For 9 point defects in crystals that contain boron I calculated the change in volume per atom and maximum gap near the Fermi level with PBEsol, using Quantum ESPRESSO 7.5, and collected the results below.

```
crystal    crystal structure                      defect  change in volume (%)  max. gap near the Fermi level (eV)
SiB3                    Imma   C-doped, cell of 32 atoms                  -0.9                               1.387
Al2GaB2N5                 Cm                      25% Mg                   1.6                               2.885
BSb              zinc blende  Ga-doped, cell of 54 atoms                   1.9                               0.589
AlBN2                 Pmc2_1                    12.5% Hg                   2.9                               3.193
Al2B3N5                  R3m  Pb-doped, cell of 40 atoms                   3.4                               1.151
CrBO3                   R-3c   P-doped, cell of 40 atoms                   3.6                               0.935
AlB2N3                  P3m1                      25% Si                   8.0                               2.601
NaCaBO3                 C2/c                    5.56% Cl                  10.0                               2.301
Mg3B2O6                 Pnnm                      25% Hg                  10.3                               2.152
```

The largest change in volume per atom belongs to Mg3B2O6 with 25% Hg (10.3 %), the smallest to C-doped SiB3 (-0.9 %). Change in volume per atom and maximum gap near the Fermi level show no clear connection in this set of crystals. 3 of the crystals contain oxygen. Their change in volume per atom averages 8.0 %, while the others come to 2.8 %.